# Computed bulk modulus and band gap in crystals of space group R-3m

For 8 crystals of space group R-3m I calculated the bulk modulus and band gap with PBEsol, using VASP 6.6.1, and the following table sets out the results.

| crystal | bulk modulus (GPa) | band gap (eV) |
|---|---|---|
| KN3 | 18.2 | 4.3 |
| Cs3RbI3Cl | 14.1 | 3.7 |
| ZrAg | 104.1 | 0.0 |
| Zn2SeS | 90.7 | 0.0 |
| LuY2B6 | 177.2 | 0.0 |
| HfNbB2 | 214.3 | 0.0 |
| Li2GaNi3 | 106.9 | 0.0 |
| LiCoTe2 | 44.6 | 0.0 |

I find the highest bulk modulus for HfNbB2, at 214.3 GPa, and the lowest for Cs3RbI3Cl, at 14.1 GPa. Where the bulk modulus is higher, the band gap is mostly smaller. Not every pair fits. For KN3 and Cs3RbI3Cl the bulk modulus is 18.2 GPa and 14.1 GPa, the band gap 4.3 eV and 3.7 eV, so KN3 has the larger band gap in spite of its higher bulk modulus.

Measured band gaps are usually larger than those calculated with PBEsol.